The table lists the transverse speed of sound, bulk modulus and mean nearest-neighbour distance of 8 crystals that contain palladium, calculated with PET-OMat-S in UPET 0.3.1.

| crystal | structure | transverse speed of sound (km/s) | bulk modulus (GPa) | mean nearest-neighbour distance (Å) |
|---|---|---|---|---|
| Zr2Ni4PdIrSi8 | Pm | 2.838 | 145 | 2.382 |
| TiPdPt2Si4 | Pm | 2.364 | 147 | 2.482 |
| FeCoPd2 | Pmmm | 2.728 | 150 | 2.668 |
| CrPdPt3 | Cm | 2.195 | 153 | 2.741 |
| CoNiPdPt | Pm | 2.550 | 166 | 2.615 |
| V2Ni5Pd5 | Pmmm | 2.855 | 181 | 2.574 |
| Co2NiPdSi4 | P1 | 3.062 | 191 | 2.360 |
| Fe2PdPt5 | I4/mmm | 2.180 | 195 | 2.758 |

Among the listed crystals, the transverse speed of sound of Co2NiPdSi4 is highest and that of Fe2PdPt5 is lowest, with 3.062 km/s and 2.180 km/s respectively. In general, a larger mean nearest-neighbour distance goes with a lower transverse speed of sound in this table, although the relation does not hold for every pair. One deviation is found for FeCoPd2 and TiPdPt2Si4. The mean nearest-neighbour distance is 2.668 Å for FeCoPd2 and 2.482 Å for TiPdPt2Si4, while the transverse speed of sound is 2.728 km/s and 2.364 km/s, so the transverse speed of sound of FeCoPd2 is higher despite its larger mean nearest-neighbour distance.